I calculated the outward shift of the neighbours, maximum shift of a host atom and defect formation energy of 14 nitrogen vacancies with SevenNet-0. The program used was SevenNet. The results are collected in the table.

\begin{tabular}{lrrrrr}
\hline
crystal & crystal structure & defect & mean outward shift of neighbours (Å) & max. shift of a host atom (Å) & defect formation energy (eV) \\
\hline
HfN & NiAs type & N vacancy, cell of 35 atoms & -0.028 & 0.056 & -0.2 \\
WN & WC type & N vacancy, cell of 35 atoms & -0.035 & 0.108 & 0.6 \\
HfWN2 & P-6m2 & N vacancy (next to 2 Hf and 3 W), cell of 31 atoms & 0.136 & 0.480 & 0.8 \\
Si3Ge3N8 & R3 & N vacancy (next to 3 Ge), cell of 27 atoms & -0.178 & 0.178 & 1.5 \\
HfNbN2 & P-6m2 & N vacancy, cell of 35 atoms & -0.046 & 0.058 & 2.7 \\
Ga2InN3 & P6\_3mc & N vacancy (next to 3 Ga and 1 In), cell of 35 atoms & -0.039 & 0.235 & 2.8 \\
Ti4CN3 & R-3m & N vacancy (site 1 of 2), cell of 31 atoms & 0.061 & 0.066 & 2.8 \\
HfTi2N3 & I4/mmm & N vacancy (next to 1 Hf and 5 Ti), cell of 29 atoms & 0.041 & 0.066 & 2.9 \\
Zr3HfTi2N6 & Cm & N vacancy (next to 2 Hf, 2 Ti and 2 Zr), cell of 35 atoms & 0.021 & 0.086 & 2.9 \\
Si2GeN4 & Pm & N vacancy (site 2 of 8), cell of 27 atoms & -0.109 & 0.239 & 3.0 \\
Zr5CN4 & C2/m & N vacancy (site 2 of 2), cell of 29 atoms & 0.025 & 0.040 & 3.2 \\
Al2B3PN4 & Cm & N vacancy (next to 2 B), cell of 29 atoms & 0.251 & 0.374 & 3.8 \\
Y2Sc3N5 & C2/m & N vacancy (next to 3 Sc and 3 Y), cell of 29 atoms & 0.132 & 0.201 & 3.8 \\
Al3In2N5 & R-3m & N vacancy (site 3 of 3), cell of 39 atoms & 0.084 & 0.089 & 4.5 \\
\hline
\end{tabular}

Of all crystals in the table, the N vacancy in HfWN2 has the largest maximum shift of a host atom, at 0.480 Å. The N vacancy in Zr5CN4 has the smallest maximum shift of a host atom, at 0.040 Å. In this table, the maximum shift of a host atom and the outward shift of the neighbours are not clearly related.

The defect energies assume exchange of atoms with the pure elements. The defects themselves are neutral.